The table lists the band gaps of 9 crystals of space group P4/mmm, calculated with rev-vdW-DF2 in VASP. Before the property calculations, each structure was relaxed with PBE. The mean atomic mass is not a calculated result but follows from the chemical formula.

\begin{tabular}{lrr}
\hline
crystal & band gap (eV) & mean atomic mass (u) \\
\hline
Ca2LuTaO6 & 1.5 & 53 \\
BaSrHf2O6 & 3.6 & 68 \\
Hf3TiO8 & 1.4 & 59 \\
CaSn2PbO6 & 1.2 & 58 \\
ZrHf3O8 & 3.5 & 63 \\
CaTi2PbO6 & 1.9 & 44 \\
Fe5Co3Pt2 & 0.0 & 85 \\
MgCuPb2O4 & 0.0 & 71 \\
Ca2TaTlO6 & 0.0 & 56 \\
\hline
\end{tabular}

For the 3 crystals that contain hafnium, the mean band gap comes to 2.8 eV. The other crystals average 0.8 eV. Knowing the band gap of a crystal here says little about its mean atomic mass.